## Calculated minimum optical phonon frequency and elastic constant C33 of crystals of space group P3m1

The table collects PET-OMAD-S results from UPET 0.3.1 for the minimum optical phonon frequency and elastic constant C33 of 14 crystals of space group P3m1.

| crystal | min. optical phonon at Γ (cm⁻¹) | C33 (GPa) |
|---|---|---|
| NbVN2 | 108.92 | 404.1 |
| Al3Ga5Sb3As5 | 25.16 | 123.3 |
| Ga2InBiN2 | 22.87 | 122.2 |
| Al5InP3N3 | 46.88 | 234.5 |
| Al2CuGeC | 97.42 | 129.4 |
| ZnBeS2 | 110.47 | 188.4 |
| Hf2TaC2N | 99.42 | 433.5 |
| Si5GeC4 | 22.29 | 149.5 |
| ZnBeCd4Te4Se2 | 20.52 | 89.4 |
| ZrW2MoN4 | 103.39 | 672.5 |
| Be3Cd3Se2S4 | 28.61 | 153.8 |
| TaWMo3N5 | 66.98 | 596.9 |
| Mg3TeS2 | 44.18 | 78.4 |
| Sc2InN3 | 81.13 | 222.0 |

In most cases, the crystal with the higher minimum optical phonon frequency also has the higher elastic constant C33. Compared with TaWMo3N5, ZnBeS2 has a higher minimum optical phonon frequency (110.47 cm⁻¹ against 66.98 cm⁻¹) but a lower elastic constant C33 (188.4 GPa against 596.9 GPa), contrary to the trend. The comparison of Mg3TeS2 with Si5GeC4 yields another exception. Here Mg3TeS2 shows the higher minimum optical phonon frequency, 44.18 cm⁻¹ against 22.29 cm⁻¹, and nonetheless its elastic constant C33 is lower, 78.4 GPa against 149.5 GPa.